Survey of electron affinity, ionisation energy and band gap in films with (10-10) faces

For this screening we calculated the electron affinity, ionisation energy and band gap of 12 films with (10-10) faces using PBE0@PBE as implemented in GPAW, and the results are collected in the table. The crystal structures were relaxed beforehand with PBE.

```json
[
  {"crystal": "Rb2SnF6(10-10)", "crystal structure": "P-3m1", "film": "21.4 Å", "electron affinity (eV)": 1.5, "ionisation energy (eV)": 9.70, "band gap (eV)": 8.2},
  {"crystal": "ZnO(10-10)", "crystal structure": "wurtzite", "film": "14.2 Å", "electron affinity (eV)": 4.6, "ionisation energy (eV)": 7.77, "band gap (eV)": 3.1},
  {"crystal": "BN(10-10)", "crystal structure": "wurtzite", "film": "8.8 Å", "electron affinity (eV)": 1.6, "ionisation energy (eV)": 7.57, "band gap (eV)": 5.9},
  {"crystal": "ZnS(10-10)", "crystal structure": "wurtzite", "film": "6.7 Å", "electron affinity (eV)": 3.0, "ionisation energy (eV)": 7.25, "band gap (eV)": 4.2},
  {"crystal": "AlN(10-10)", "crystal structure": "wurtzite", "film": "8.1 Å", "electron affinity (eV)": 2.5, "ionisation energy (eV)": 6.92, "band gap (eV)": 4.5},
  {"crystal": "Zn3CdO4(10-10)", "crystal structure": "–", "film": "11 Å, Cd at the surface", "electron affinity (eV)": 4.2, "ionisation energy (eV)": 6.87, "band gap (eV)": 2.6},
  {"crystal": "MgZnSe2(10-10)", "crystal structure": "P6_3mc", "film": "10.8 Å", "electron affinity (eV)": 3.4, "ionisation energy (eV)": 6.86, "band gap (eV)": 3.4},
  {"crystal": "AlP(10-10)", "crystal structure": "wurtzite", "film": "10.1 Å", "electron affinity (eV)": 3.3, "ionisation energy (eV)": 6.53, "band gap (eV)": 3.3},
  {"crystal": "Cd3Te2Se(10-10)", "crystal structure": "–", "film": "12 Å, Se at the surface", "electron affinity (eV)": 4.0, "ionisation energy (eV)": 6.38, "band gap (eV)": 2.4},
  {"crystal": "ZnTe(10-10)", "crystal structure": "wurtzite", "film": "3.8 Å", "electron affinity (eV)": 2.7, "ionisation energy (eV)": 6.36, "band gap (eV)": 3.7},
  {"crystal": "GaP(10-10)", "crystal structure": "wurtzite", "film": "10.1 Å", "electron affinity (eV)": 3.2, "ionisation energy (eV)": 6.04, "band gap (eV)": 2.9},
  {"crystal": "SiC(10-10)", "crystal structure": "P6_3mc", "film": "8.0 Å, H-capped", "electron affinity (eV)": 1.6, "ionisation energy (eV)": 5.99, "band gap (eV)": 4.4}
]
```

Crystals with a larger electron affinity mostly have a smaller band gap, though the trend is not strict. An exception to this trend shows up with ZnO(10-10) and Cd3Te2Se(10-10). Although ZnO(10-10) has the larger electron affinity of the two (4.6 eV against 4.0 eV), its band gap is larger, at 3.1 eV against 2.4 eV. MgZnSe2(10-10) and GaP(10-10) break the pattern as well: MgZnSe2(10-10) has the larger electron affinity (3.4 eV against 3.2 eV), yet its band gap is larger than that of GaP(10-10) (3.4 eV against 2.9 eV). The 5 crystals that contain zinc have a mean electron affinity of 3.6 eV, compared with 2.5 eV for the rest. ZnO(10-10) stands out with the largest electron affinity in the table (4.6 eV), and Rb2SnF6(10-10) has the smallest electron affinity (1.5 eV).